Calculations with PBE, run in Quantum ESPRESSO, provide the defect formation energy and maximum gap near the Fermi level of the 11 oxygen vacancies in the table below.

| crystal | crystal structure | defect | defect formation energy (eV) | max. gap near the Fermi level (eV) |
|---|---|---|---|---|
| Li2TaNbO6 | Amm2 | O vacancy (next to 1 Li, 1 Nb and 1 Ta), cell of 29 atoms | 5.62 | 2.4 |
| Zn2CdO3 | P3m1 | O vacancy (site 1 of 6), cell of 35 atoms | 1.89 | 0.5 |
| Na2MgSiO4 | Pc | O vacancy (site 2 of 4), cell of 31 atoms | 5.88 | 2.8 |
| LaAgO2 | R-3m | O vacancy, cell of 27 atoms | 4.00 | 1.6 |
| ZrHf2TiO8 | Cmm2 | O vacancy (site 2 of 4), cell of 23 atoms | 6.25 | 2.6 |
| AlGa3O6 | Cm | O vacancy (site 5 of 6), cell of 29 atoms | 5.22 | 2.4 |
| YTaO4 | P2/c | O vacancy (3-fold site), cell of 23 atoms | 6.51 | 2.8 |
| MgO | rock salt | O vacancy, cell of 53 atoms | 1.23 | 2.4 |
| Mg3Zn4CdO8 | Pm | O vacancy (site 4 of 6), cell of 31 atoms | 3.51 | 1.9 |
| Ta2O5 | Pbam | O vacancy (site 2 of 3), cell of 27 atoms | 5.98 | 2.2 |
| Al3GaO6 | R3 | O vacancy (site 2 of 2), cell of 39 atoms | 6.36 | 2.8 |

The maximum gap near the Fermi level and the defect formation energy tend to rise together: a larger maximum gap near the Fermi level usually comes with a higher defect formation energy. The O vacancy in MgO runs against this tendency: its maximum gap near the Fermi level is larger than that of the O vacancy in LaAgO2 (2.4 eV against 1.6 eV), yet its defect formation energy is lower (1.23 eV against 4.00 eV). Another exception comes from the O vacancy in Li2TaNbO6 and the O vacancy in Ta2O5. The maximum gap near the Fermi level of the O vacancy in Li2TaNbO6 is larger (2.4 eV versus 2.2 eV), yet the O vacancy in Li2TaNbO6 has a lower defect formation energy than the O vacancy in Ta2O5, with 5.62 eV compared with 5.98 eV.